Below, 16 films that contain arsenic with their minimum direct gap, electron affinity and ionisation energy, each value calculated at the HSEsol level in VASP. Geometries come from an earlier relaxation with r2SCAN.

```json
[
  {"crystal": "AlInAs2(11-20)", "crystal structure": "P3m1", "film": "4.1 Å", "minimum direct gap (eV)": 2.66, "electron affinity (eV)": 3.5, "ionisation energy (eV)": 6.01},
  {"crystal": "AlAs(110)", "crystal structure": "zinc blende", "film": "10.0 Å", "minimum direct gap (eV)": 1.92, "electron affinity (eV)": 4.4, "ionisation energy (eV)": 5.85},
  {"crystal": "B3SbAs2(11-20)", "crystal structure": "P3m1", "film": "3.5 Å", "minimum direct gap (eV)": 2.19, "electron affinity (eV)": 3.9, "ionisation energy (eV)": 5.77},
  {"crystal": "Al3AsPN(11-20)", "crystal structure": "P3m1", "film": "5.5 Å", "minimum direct gap (eV)": 1.43, "electron affinity (eV)": 4.4, "ionisation energy (eV)": 5.75},
  {"crystal": "GaIn2AsP2(010)", "crystal structure": "Cc", "film": "6.2 Å", "minimum direct gap (eV)": 1.48, "electron affinity (eV)": 4.6, "ionisation energy (eV)": 5.70},
  {"crystal": "InAs(11-20)", "crystal structure": "wurtzite", "film": "8.6 Å", "minimum direct gap (eV)": 1.66, "electron affinity (eV)": 3.9, "ionisation energy (eV)": 5.55},
  {"crystal": "MgSiAs2(110)", "crystal structure": "I-42d", "film": "6.3 Å", "minimum direct gap (eV)": 0.97, "electron affinity (eV)": 4.6, "ionisation energy (eV)": 5.53},
  {"crystal": "AlGaSbAs(11-20)", "crystal structure": "R3m", "film": "8.3 Å", "minimum direct gap (eV)": 1.73, "electron affinity (eV)": 3.9, "ionisation energy (eV)": 5.34},
  {"crystal": "GaIn2SbAs2(100)", "crystal structure": "Imm2", "film": "8.6 Å", "minimum direct gap (eV)": 1.57, "electron affinity (eV)": 3.7, "ionisation energy (eV)": 5.31},
  {"crystal": "Ga2In2SbAs3(010)", "crystal structure": "Cm", "film": "10.6 Å", "minimum direct gap (eV)": 1.18, "electron affinity (eV)": 4.0, "ionisation energy (eV)": 5.22},
  {"crystal": "NaBeAs(11-20)", "crystal structure": "P6_3/mmc", "film": "9.6 Å", "minimum direct gap (eV)": 2.15, "electron affinity (eV)": 2.9, "ionisation energy (eV)": 5.04},
  {"crystal": "GaIn4As5(100)", "crystal structure": "I-4", "film": "14.2 Å", "minimum direct gap (eV)": 1.36, "electron affinity (eV)": 3.7, "ionisation energy (eV)": 5.01},
  {"crystal": "RbPb2AsBr2(11-20)", "crystal structure": "P-6m2", "film": "6.4 Å", "minimum direct gap (eV)": 1.10, "electron affinity (eV)": 3.8, "ionisation energy (eV)": 4.88},
  {"crystal": "Al2Ga3SbAs3N3(10-10)", "crystal structure": "P31m", "film": "15.4 Å", "minimum direct gap (eV)": 0.85, "electron affinity (eV)": 4.1, "ionisation energy (eV)": 4.73},
  {"crystal": "KHgAs(11-20)", "crystal structure": "P6_3/mmc", "film": "9.0 Å", "minimum direct gap (eV)": 1.41, "electron affinity (eV)": 2.9, "ionisation energy (eV)": 4.33},
  {"crystal": "KSnAs(10-10)", "crystal structure": "P6_3mc", "film": "7.1 Å", "minimum direct gap (eV)": 1.05, "electron affinity (eV)": 2.6, "ionisation energy (eV)": 3.36}
]
```

There is a positive tendency between ionisation energy and minimum direct gap. Where the ionisation energy is higher, the minimum direct gap is mostly larger too. Al3AsPN(11-20) goes against this: its ionisation energy is higher than that of NaBeAs(11-20) (5.75 eV against 5.04 eV), yet its minimum direct gap is smaller (1.43 eV against 2.15 eV). The largest minimum direct gap in the table belongs to AlInAs2(11-20) (2.66 eV), the smallest to Al2Ga3SbAs3N3(10-10) (0.85 eV).